# Crystals that contain zirconium: longitudinal speed of sound, minimum direct gap and elastic constant C12

Listed below are 11 crystals that contain zirconium together with their longitudinal speed of sound, minimum direct gap and elastic constant C12, as calculated in VASP at the r2SCAN level. These results do not tell us which of the crystals can be made. Some of them exist only on paper.

\begin{tabular}{lrrr}
\hline
crystal & longitudinal speed of sound (km/s) & minimum direct gap (eV) & C12 (GPa) \\
\hline
ZrNiSn (half-Heusler) & 5.538 & 1.1 & 69.71 \\
ZrCoAs (half-Heusler) & 6.085 & 2.2 & 96.70 \\
ZrCdCu2Se4 (I-42m) & 3.845 & 1.1 & 58.02 \\
PbZrO3 (cubic perovskite) & 5.971 & 2.9 & 92.24 \\
BaZr2PbO6 (P4/mmm) & 6.389 & 3.9 & 93.24 \\
ZrNF (half-Heusler) & 7.332 & 4.3 & 99.49 \\
ZrO2 (P4\_2/nmc) & 6.966 & 4.7 & 227.75 \\
ZrPtGe (half-Heusler) & 4.930 & 2.2 & 124.64 \\
ZrSiO4 (I4\_1/amd) & 8.947 & 5.5 & 66.28 \\
ZrMnIrGe (F-43m) & 5.346 & 0.8 & 149.31 \\
ZrFe2Sn (Heusler) & 6.167 & 0.5 & 109.65 \\
\hline
\end{tabular}

For the elastic constant C12, the extremes are ZrO2 (227.75 GPa) and ZrCdCu2Se4 (58.02 GPa), the former being the highest and the latter the lowest. In this table there is no clear relation between the minimum direct gap and the elastic constant C12.